Here are 7 films with (100) faces with their electron affinity, ionisation energy and band gap. The values were calculated with PBE+D3(BJ), using SIESTA 5.4.2. The structures were not relaxed with the same method. That step had been done with PBEsol beforehand.

```
crystal	crystal structure	film	electron affinity (eV)	ionisation energy (eV)	band gap (eV)
RbGeCl3(100)	P2_1/m	10.9 Å	1.932	5.74	3.8
Cs3I2Br(100)	Cmmm	9.4 Å	0.926	4.50	3.6
Mg3TeSeS(100)	Imm2	6.4 Å	3.085	5.32	2.2
Al5As2P3(100)	Imm2	3.9 Å	3.582	5.75	2.2
GeO2(100)	rutile	13.3 Å	6.322	8.13	1.8
AlGa2As3(100)	Imm2	8.1 Å	3.935	5.03	1.1
GeSnO4(100)	Cmmm	12.9 Å	7.114	7.84	0.7
```

GeO2(100) has the highest ionisation energy in the table, at 8.13 eV. The lowest ionisation energy belongs to Cs3I2Br(100), at 4.50 eV. The electron affinity and the ionisation energy mostly move together in this table, with a larger electron affinity usually meaning a higher ionisation energy. The tendency does not hold for AlGa2As3(100) and RbGeCl3(100). Although AlGa2As3(100) has a larger electron affinity (3.935 eV against 1.932 eV), its ionisation energy (5.03 eV) is lower than that of RbGeCl3(100) (5.74 eV). Among the 3 crystals that contain germanium, the ionisation energy averages 7.24 eV, while the other crystals average 5.15 eV.